## Values of elastic constant C44, lattice thermal conductivity at 300 K, longitudinal speed of sound and elastic constant C12 across crystals that contain phosphorus

The table below lists the elastic constant C44, lattice thermal conductivity at 300 K, longitudinal speed of sound and elastic constant C12 of 10 crystals that contain phosphorus, all calculated with PET-MAD-S 1.6+D3(BJ) in UPET 0.3.1.

```
crystal    structure  C44 (GPa)  lattice thermal conductivity at 300 K (W/(m K))  longitudinal speed of sound (km/s)  C12 (GPa)
Ga6As5P         P3m1      34.82                                             29.9                               4.922       45.3
In6As5P         P3m1      22.09                                             21.0                               4.156       45.7
AlGa4P5          R3m      43.42                                             56.2                               6.217       48.5
Al6As5P         P3m1      33.17                                             61.3                               6.024       50.1
InP         wurtzite      24.13                                             65.9                               4.725       52.2
GaP         wurtzite      41.95                                            107.9                               5.999       53.8
InP      zinc blende      41.11                                             70.5                               4.713       54.4
GaAlP2          P3m1      40.58                                             58.8                               6.754       54.8
CaAlPO        P6_3mc      51.99                                             12.6                               7.442       55.5
AlP      zinc blende      63.51                                            121.0                               7.846       60.8
```

The elastic constant C12 ranges from 45.3 GPa for Ga6As5P up to 60.8 GPa for AlP. Crystals with a higher elastic constant C44 tend to have a higher elastic constant C12 as well, though this is a tendency and not a strict rule. An exception to watch for is AlGa4P5. Its elastic constant C44 of 43.42 GPa is above the 40.58 GPa of GaAlP2, and still its elastic constant C12 (48.5 GPa) is lower than that of GaAlP2 (54.8 GPa). Split the table in two: the 3 crystals that contain arsenic average 47.0 GPa in elastic constant C12, and the rest average 54.3 GPa. For Al6As5P 50.1 GPa, Ga6As5P 45.3 GPa, In6As5P 45.7 GPa, where one element steps down its group, the elastic constant C12 follows no single direction.